The table below gives the Poisson's ratio, longitudinal speed of sound, minimum direct gap and transverse speed of sound of 16 crystals of space group C2, as calculated with PBEsol in VASP.

\begin{tabular}{lrrrr}
\hline
crystal & Poisson's ratio & longitudinal speed of sound (km/s) & minimum direct gap (eV) & transverse speed of sound (km/s) \\
\hline
SiGeSn2O8 & -0.012 & 2.476 & 2.6 & 1.76 \\
Si3Ge2SnN8 & 0.293 & 8.358 & 2.5 & 4.52 \\
AlB2BiO6 & 0.256 & 3.597 & 4.4 & 2.06 \\
YInSi2O7 & 0.323 & 7.072 & 3.6 & 3.61 \\
Cd2Ge2AsP3 & 0.287 & 4.881 & 0.5 & 2.67 \\
Si2GeSnO8 & -0.016 & 3.539 & 3.4 & 2.52 \\
B3SbO6 & 0.226 & 5.083 & 4.3 & 3.03 \\
Si3Ge3N8 & 0.273 & 9.113 & 3.0 & 5.09 \\
Ge2SnO6 & 0.292 & 3.197 & 2.7 & 1.73 \\
AlAgAs2P2 & 0.294 & 4.505 & 1.1 & 2.43 \\
Al8Sb4As3P & 0.273 & 5.296 & 1.1 & 2.96 \\
Li2Ga2TeSe3 & 0.307 & 3.605 & 2.0 & 1.90 \\
Zn2Cd2Te3Se & 0.327 & 3.575 & 0.8 & 1.81 \\
Cd2Sn2AsP3 & 0.301 & 4.441 & 0.1 & 2.37 \\
ScInSi2O7 & 0.320 & 7.766 & 3.6 & 3.99 \\
Te8O & 0.285 & 2.973 & 0.6 & 1.63 \\
\hline
\end{tabular}

A tendency is apparent: the longitudinal speed of sound is mostly higher in those crystals where the transverse speed of sound is higher. Compare Si2GeSnO8 and Li2Ga2TeSe3: the transverse speed of sound is higher for Si2GeSnO8 (2.52 km/s against 1.90 km/s), whereas the longitudinal speed of sound of Si2GeSnO8 is lower (3.539 km/s against 3.605 km/s). This does not follow the tendency. The mean longitudinal speed of sound is 6.387 km/s for the 6 crystals that contain silicon, as against 4.115 km/s for the rest of the table.

Some of these crystals exist only on paper, and calculations of this type do not indicate whether all of them can be produced.